## Calculated volume per atom, density and maximum atomic spin moment of crystals of space group P6/mmm

For 12 crystals of space group P6/mmm, the volume per atom, density and maximum atomic spin moment were computed with PBEsol using the unnamed code, and the results are collected in the following table.

```
crystal   volume per atom (Å³)  density (g/cm³)  max. spin moment of an atom (μB)
TbYZn4                  19.242              7.3                             5.947
ThCo5                   13.518             10.8                             1.387
MnSn                    17.917              8.0                             2.286
YMn6Sn6                 16.969              8.5                             2.224
ZrMn6Sn6                16.651              8.7                             2.253
GdCu5                   14.401              9.1                             6.954
MnB2                     7.409              5.7                             2.130
CeYNi6B4                10.995              7.9                             0.334
PrZn3Si2                16.868              6.5                             2.034
MnIrGe2                 15.845             10.3                             1.830
MgGa6Co6                12.821              7.9                             0.566
VCo6Ge6                 12.337              8.7                             0.789
```

In general, the maximum atomic spin moment is larger where the volume per atom is larger. Compare YMn6Sn6 and GdCu5: the volume per atom is larger for YMn6Sn6 (16.969 Å³ against 14.401 Å³), whereas the maximum atomic spin moment of YMn6Sn6 is smaller (2.224 μB against 6.954 μB). This does not follow the tendency. The volumes per atom range from 7.409 Å³ for MnB2 to 19.242 Å³ for TbYZn4. The mean volume per atom is 17.179 Å³ among the 3 crystals that contain tin and 13.715 Å³ among those that do not.